**Crystals of three elements: mean nearest-neighbour distance and formation energy**

The table lists the mean nearest-neighbour distance and formation energy of 9 crystals of three elements. All values were calculated with PET-OMat-S+D3(BJ) in UPET 0.3.1.

| crystal | structure | mean nearest-neighbour distance (Å) | formation energy (eV/atom) |
|---|---|---|---|
| InB3N4 | Imm2 | 1.5249 | -0.148 |
| GaIn2As3 | Cmc2_1 | 2.5236 | -0.201 |
| TiGeTe6 | C2/m | 2.7874 | -0.302 |
| Mo2TeSe3 | P-3m1 | 2.5604 | -0.563 |
| Ga8Se5S3 | Pm | 2.4051 | -0.613 |
| TaCu3S4 | P-43m | 2.3255 | -0.617 |
| ZrSn2S6 | P-3m1 | 2.5734 | -0.922 |
| Cs3HI2 | P4/mmm | 3.4798 | -1.175 |
| SrAl2S4 | Cccm | 2.3680 | -1.578 |

In this set, the mean nearest-neighbour distance did not follow the formation energy in any clear way. Cs3HI2 came out with the largest mean nearest-neighbour distance (3.4798 Å), while InB3N4 had the smallest (1.5249 Å).